The table lists the formation energy, density of states near the Fermi level and volume per atom of 8 crystals that contain tantalum, all calculated with PBEsol in VASP.

```
crystal	structure	formation energy (eV/atom)	DOS within 0.2 eV of the Fermi level (states/eV per atom)	volume per atom (Å³)
MgScTaAs	Pmmn	-0.095	0.7	20.2
Ta3Ru	P4/mmm	-0.261	0.4	16.5
TaNbGa6	C2/m	-0.296	0.2	15.4
TaIr2	P6_422	-0.385	0.9	15.4
ZrTa2IrSi4	Pm	-0.522	0.5	15.2
TaAlSiC	R3m	-0.236	0.3	13.0
HfTaNbN3	Amm2	-1.427	0.4	10.9
TiTaNb2N4	P4/mmm	-1.366	0.4	10.2
```

The volume per atom ranges from 10.2 Å³ for TiTaNb2N4 to 20.2 Å³ for MgScTaAs. In general, the volume per atom is larger where the formation energy is higher, though not in every case. The tendency does not hold for TaAlSiC and TaIr2. The formation energy of TaAlSiC is higher (−0.236 eV/atom against −0.385 eV/atom), but its volume per atom is smaller (13.0 Å³ against 15.4 Å³). For the volume per atom, the mean is 12.2 Å³ over the 3 crystals that contain niobium and 16.1 Å³ over all others.